This table gives the band gap and effective electron mass of 14 crystals that contain oxygen. The values come from LDA calculations run in Quantum ESPRESSO. Before these calculations, all structures were relaxed with PBEsol.

```
crystal	band gap (eV)	electron mass (mₑ)
Zr2HfPb3O9 (P3m1)	3.0	0.35
SrHfO3 (I4/mcm)	4.1	0.62
SiO2 (I-42d)	5.6	0.55
Ca2SiO4 (I4/mmm)	4.2	0.61
ZrHf3O8 (P2_1)	3.8	1.33
CaHf2PbO6 (Amm2)	3.2	0.74
NaCO2 (P2_1/c)	3.3	2.87
CaLa2HfO6 (P2_1/c)	4.5	1.87
AuReO4 (I4_1/a)	0.8	0.52
ScAlO3 (R32)	4.3	1.78
LaAs3O8 (Cm)	1.9	1.36
NbVO5 (Cm)	1.6	1.21
YNbO4 (P2/c)	3.4	1.90
TiO2 (P4_12_12)	3.3	0.91
```

The largest effective electron mass in the table belongs to NaCO2, at 2.87 mₑ. The smallest belongs to Zr2HfPb3O9, at 0.35 mₑ. The band gap varies without a clear pattern when the crystals are compared by effective electron mass.

Not every crystal listed here is known to be synthesizable. Some exist only as calculated structures.